Calculated Drude plasma energy and lattice parameter c of crystals of the CdI2 type

For 9 crystals of the CdI2 type, the Drude plasma energy and lattice parameter c are given in the following table. The values were obtained from calculations with rev-vdW-DF2 in VASP 6.6.1.

```
crystal  Drude plasma energy (eV)   c (Å)
PdS2                          3.4  4.6130
PdSe2                         5.0  4.8227
PdTe2                         5.6  5.1564
PtTe2                         4.6  5.2436
NiTe2                         5.2  5.2557
RhTe2                         5.3  5.4094
IrTe2                         5.0  5.4317
IrRu2                         9.1  6.6035
PtRu2                         8.0  6.6818
```

As a rule, crystals with a higher Drude plasma energy are seen to have a larger lattice parameter c as well, although there are exceptions. The trend does not hold everywhere. Compared with IrTe2, PdTe2 has a higher Drude plasma energy (5.6 eV against 5.0 eV), but its lattice parameter c is smaller (5.1564 Å against 5.4317 Å). A single element is replaced by the next one down its group in the series NiTe2 5.2557 Å, PdTe2 5.1564 Å, PtTe2 5.2436 Å. Here the lattice parameter c does not change in one direction throughout. For the 3 crystals that contain palladium, the lattice parameter c averages 4.8640 Å. The remaining crystals average 5.7710 Å. For PtRu2, the lattice parameter c is largest in the table, at 6.6818 Å. For PdS2, it is smallest, at 4.6130 Å.